## Point defects in crystals that contain thallium: outward shift of the neighbours and maximum shift of a host atom

Here we have 9 point defects in crystals that contain thallium. For each one, the outward shift of the neighbours and maximum shift of a host atom were calculated with PBEsol in VASP 6.6.1.

| crystal | crystal structure | defect | mean outward shift of neighbours (Å) | max. shift of a host atom (Å) |
|---|---|---|---|---|
| Na4TlBrCl4 | R-3m | Tl-on-Cl antisite (next to 3 Na and 3 Tl), cell of 30 atoms | 0.5 | 0.9 |
| TlNi2Se2 | I4/mmm | Se-on-Ni antisite, cell of 25 atoms | 0.4 | 0.6 |
| CsTlICl | P4mm | Cs-on-Tl antisite, cell of 32 atoms | 0.3 | 0.3 |
| AlTlF4 | I4/mcm | Al vacancy, cell of 23 atoms | 0.2 | 1.1 |
| TlSbPBr | R3m | Tl-on-Sb antisite, cell of 28 atoms | 0.1 | 0.1 |
| Y3TlP4 | Pm-3m | P vacancy (next to 6 Y), cell of 31 atoms | 0.1 | 0.1 |
| TlBiSe2 | R-3m | Tl vacancy, +1.2% biaxial strain in the (0001) plane, cell of 27 atoms | 0.0 | 0.1 |
| Ti3TlC | Pm-3m | Tl vacancy, cell of 34 atoms | 0.0 | 0.0 |
| TlAgGeF6 | F-43m | Ag-on-Tl antisite, cell of 36 atoms | -0.1 | 0.1 |

In the table, the Tl-on-Cl antisite in Na4TlBrCl4 has the largest outward shift of the neighbours. That value is 0.5 Å. At the other end sits the Ag-on-Tl antisite in TlAgGeF6, with -0.1 Å. Now compare the maximum shift of a host atom with the outward shift of the neighbours. Crystals whose maximum shift of a host atom is larger mostly have a larger outward shift of the neighbours too. This is a tendency, not a strict rule. Compare the Al vacancy in AlTlF4 with the Se-on-Ni antisite in TlNi2Se2. The maximum shift of a host atom is 1.1 Å for the Al vacancy in AlTlF4 and 0.6 Å for the Se-on-Ni antisite in TlNi2Se2. The outward shift of the neighbours is 0.2 Å for the Al vacancy in AlTlF4 and 0.4 Å for the Se-on-Ni antisite in TlNi2Se2. So here the trend breaks, since the outward shift of the neighbours of the Al vacancy in AlTlF4 is smaller.